### Computed Debye temperature and shear modulus across crystals of space group Cm

This table gathers calculated values of Debye temperature and shear modulus for 17 crystals of space group Cm. The calculations used MACE-MPA-0 and were run in MACE 0.3.16.

| crystal | elastic Debye temperature (K) | shear modulus (GPa) |
|---|---|---|
| MnZn5O6 | 376.26 | 35.60 |
| Si5Ge2C3 | 539.91 | 58.50 |
| KZrTiSnO6 | 289.22 | 17.78 |
| AlGaIn2AsP3 | 326.94 | 34.23 |
| Sc2GaInO6 | 445.30 | 46.46 |
| GaIn2As2P | 254.63 | 26.01 |
| Si18GeSn | 484.37 | 44.61 |
| NbGa2SbO8 | 466.80 | 55.45 |
| Al4B2As5P | 368.82 | 33.66 |
| TaNb4VC2N4 | 565.10 | 122.22 |
| MgTi2ZnO6 | 513.77 | 48.67 |
| Mg2Zn2CdCuO6 | 368.00 | 31.97 |
| FeCo3Ni6Ru2 | 475.43 | 98.51 |
| KZrTiBiO6 | 320.79 | 28.61 |
| MgZn3Cd2O6 | 330.42 | 30.29 |
| NiCu4Ag | 318.10 | 44.97 |
| Tl3AsSe2S | 75.77 | 3.39 |

As a general tendency, the shear modulus is higher in crystals whose Debye temperature is higher. The trend does not hold for Al4B2As5P and NiCu4Ag. Although Al4B2As5P has the higher Debye temperature (368.82 K versus 318.10 K), its shear modulus of 33.66 GPa is lower than the 44.97 GPa of NiCu4Ag. The 4 crystals that contain arsenic have a mean shear modulus of 24.32 GPa, compared with 51.05 GPa for the rest. The Debye temperature hardly separates Si18GeSn (484.37 K) from FeCo3Ni6Ru2 (475.43 K), whereas the shear modulus does (44.61 GPa versus 98.51 GPa). The shear modulus is highest for TaNb4VC2N4 (122.22 GPa) and lowest for Tl3AsSe2S (3.39 GPa).